Comparison of crystals that contain tungsten by calculated density, volume per atom and shortest interatomic distance

The density, volume per atom and shortest interatomic distance of 6 crystals that contain tungsten are listed in the table below. All values were calculated with r2SCAN in the unnamed code.

```
crystal  structure  density (g/cm³)  volume per atom (Å³)  shortest distance (Å)
WC           P-6m2             15.6                  10.4                   2.20
WSi2        I4/mmm              9.9                  13.4                   2.58
WGe      rock salt             12.7                  16.8                   2.56
WGe2         Fm-3m              9.7                  18.7                   2.63
WSe2         Fm-3m              9.2                  20.5                   2.71
WSe2        rutile              8.8                  21.4                   2.50
```

An inverse relation between volume per atom and density is seen: the crystals with a larger volume per atom mostly show a lower density. Counter to the trend, WGe shows a density of 12.7 g/cm³, which is higher than the 9.9 g/cm³ found for WSi2, even though WGe has the larger volume per atom (16.8 Å³ against 13.4 Å³). Although WGe has the larger volume per atom, it is denser than WSi2. This is explained by the heavier atoms of WGe, whose mean atomic mass is 128 u against 80 u for WSi2. Values of the volume per atom range from 10.4 Å³ for WC to 21.4 Å³ for WSe2 (rutile).